The following table contains calculated Poisson's ratio, density, Debye temperature and longitudinal speed of sound for 18 crystals of space group R-3. All calculations used PBEsol and were run in VASP 6.6.1.

| crystal | Poisson's ratio | density (g/cm³) | elastic Debye temperature (K) | longitudinal speed of sound (km/s) |
|---|---|---|---|---|
| In2O3 | 0.301 | 6.82 | 413.9 | 5.6 |
| LiBiCl6 | 0.276 | 3.63 | 168.5 | 2.7 |
| Pd2PtTe6 | 0.293 | 9.01 | 221.3 | 3.6 |
| CdPtF6 | 0.281 | 6.30 | 215.6 | 2.8 |
| Ca2ScBiO6 | 0.273 | 5.42 | 491.7 | 6.3 |
| PdPt3Se8 | 0.371 | 9.51 | 238.7 | 4.2 |
| PdPt3As8 | 0.263 | 10.00 | 366.9 | 5.1 |
| CaMgC2O6 | 0.295 | 2.88 | 603.2 | 7.4 |
| La2O3 | 0.290 | 5.88 | 351.6 | 5.1 |
| Mg6TeSO12 | 0.275 | 3.99 | 653.0 | 7.7 |
| PdPt3Te8 | 0.356 | 9.97 | 211.8 | 3.8 |
| CaSnO3 | 0.309 | 5.13 | 470.0 | 6.4 |
| MgHfO3 | 0.282 | 7.34 | 484.2 | 6.0 |
| La2CdSiO6 | 0.375 | 6.98 | 365.7 | 5.6 |
| NaLiN2O6 | 0.268 | 2.37 | 433.6 | 5.1 |
| Na2NbSbO6 | 0.296 | 5.05 | 542.2 | 6.9 |
| SrCaC2O6 | 0.339 | 3.12 | 414.2 | 5.9 |
| MgHfB2O6 | 0.266 | 5.47 | 600.8 | 6.9 |

In most cases, a crystal whose Debye temperature is higher also has a longitudinal speed of sound that is higher. A comparison of NaLiN2O6 and La2CdSiO6 runs against this tendency. NaLiN2O6 has the higher Debye temperature of the two (433.6 K against 365.7 K), while its longitudinal speed of sound (5.1 km/s) is lower than that of La2CdSiO6 (5.6 km/s). Taking the 12 entries that contain oxygen separately, we obtain a mean longitudinal speed of sound of 6.2 km/s, against 3.7 km/s for the rest of the table. The values of longitudinal speed of sound span the interval between 2.7 km/s, for LiBiCl6, and 7.7 km/s, for Mg6TeSO12.